## Table of maximum zone-centre phonon frequency without LO shift, elastic constant C12 and band gap for crystals that contain bismuth

The table lists the maximum zone-centre phonon frequency without LO shift, elastic constant C12 and band gap of 9 crystals that contain bismuth, calculated with PBEsol in VASP.

```json
[
  {"crystal": "GaInBi2O6", "structure": "P-6m2", "max. phonon at Γ, no LO shift (cm⁻¹)": 664.38, "C12 (GPa)": 126.93, "band gap (eV)": 1.3},
  {"crystal": "ZnSnBi2O6", "structure": "R3", "max. phonon at Γ, no LO shift (cm⁻¹)": 607.68, "C12 (GPa)": 126.12, "band gap (eV)": 3.0},
  {"crystal": "Ca2ScBiO6", "structure": "R-3", "max. phonon at Γ, no LO shift (cm⁻¹)": 670.13, "C12 (GPa)": 110.64, "band gap (eV)": 2.3},
  {"crystal": "Sc2BiBrO4", "structure": "P4/mmm", "max. phonon at Γ, no LO shift (cm⁻¹)": 499.94, "C12 (GPa)": 90.11, "band gap (eV)": 2.2},
  {"crystal": "Cu3Bi2", "structure": "P-3m1", "max. phonon at Γ, no LO shift (cm⁻¹)": 182.01, "C12 (GPa)": 78.38, "band gap (eV)": 0.0},
  {"crystal": "YRuBi", "structure": "half-Heusler", "max. phonon at Γ, no LO shift (cm⁻¹)": 153.16, "C12 (GPa)": 67.73, "band gap (eV)": 0.0},
  {"crystal": "SrMg2Bi2", "structure": "P-3m1", "max. phonon at Γ, no LO shift (cm⁻¹)": 226.35, "C12 (GPa)": 23.32, "band gap (eV)": 0.5},
  {"crystal": "KBiF6", "structure": "P4_2/mcm", "max. phonon at Γ, no LO shift (cm⁻¹)": 565.70, "C12 (GPa)": 18.28, "band gap (eV)": 3.0},
  {"crystal": "Li6BiSb", "structure": "R-3m", "max. phonon at Γ, no LO shift (cm⁻¹)": 410.60, "C12 (GPa)": 12.97, "band gap (eV)": 0.5}
]
```

At the upper end of the range of maximum zone-centre phonon frequency without LO shift lies Ca2ScBiO6 with 670.13 cm⁻¹. At the lower end lies YRuBi with 153.16 cm⁻¹. Crystals with a larger band gap tend to have a higher maximum zone-centre phonon frequency without LO shift as well.

An exception to this tendency is KBiF6: its band gap is larger than that of GaInBi2O6 (3.0 eV against 1.3 eV), yet its maximum zone-centre phonon frequency without LO shift is lower (565.70 cm⁻¹ against 664.38 cm⁻¹). Averaged over the 4 crystals that contain oxygen, the maximum zone-centre phonon frequency without LO shift is 610.53 cm⁻¹. For the other crystals the average is 307.56 cm⁻¹.